The substitution energy and change in volume per atom given here for 6 boron-doped crystals came from MACE-MPA-0+D3(BJ) calculations run in MACE.

| crystal | crystal structure | defect | substitution energy (eV) | change in volume (%) |
|---|---|---|---|---|
| C | Ia-3 | B-doped, cell of 32 atoms | 0.731 | 0.4 |
| InSe | P-6m2 | B-doped, cell of 32 atoms | 4.277 | -1.5 |
| Si5SnC6 | P3m1 | B-doped, cell of 48 atoms | 1.592 | 0.6 |
| SiO2 | P3_121 | B-doped, cell of 27 atoms | 3.708 | -3.8 |
| ZrHfSi2O8 | I-4m2 | B-doped, cell of 48 atoms | 3.208 | -1.3 |
| GeC | P3m1 | B-doped, cell of 30 atoms | 0.152 | 0.1 |

The substitution energy ranged from 0.152 eV for B-doped GeC to 4.277 eV for B-doped InSe. In most pairs of crystals, the one with the larger change in volume per atom had the lower substitution energy. B-doped Si5SnC6 and B-doped GeC did not fit this. The change in volume per atom of B-doped Si5SnC6 was larger (0.6 % against 0.1 %), but its substitution energy, 1.592 eV, was higher than the 0.152 eV of B-doped GeC.

The defects were neutral, and their energies are for atoms exchanged with the pure elements.